Using VASP 6.6.1 and TPSS, we obtained the band gaps of 6 crystals that contain zinc, listed in the table that follows. Before the calculations reported here, each structure was relaxed with PBE. The mean atomic mass is not produced by the calculations but is fixed by the formula.

| crystal | structure | band gap (eV) | mean atomic mass (u) |
|---|---|---|---|
| ZnTl2Cl4 | P2_1 | 4.20 | 88.0 |
| Zn3TeSeS | Cm | 1.19 | 72.5 |
| ZnCr2Se4 | spinel | 0.25 | 69.3 |
| ZnCdO2 | P-4m2 | 0.00 | 52.4 |
| Zn5BeTeS5 | P3m1 | 1.22 | 52.0 |
| TiZnO3 | R-3 | 3.16 | 32.2 |

The band gap is largest for ZnTl2Cl4 (4.20 eV) and smallest for ZnCdO2 (0.00 eV). Knowing the mean atomic mass of a crystal in this set says little about its band gap.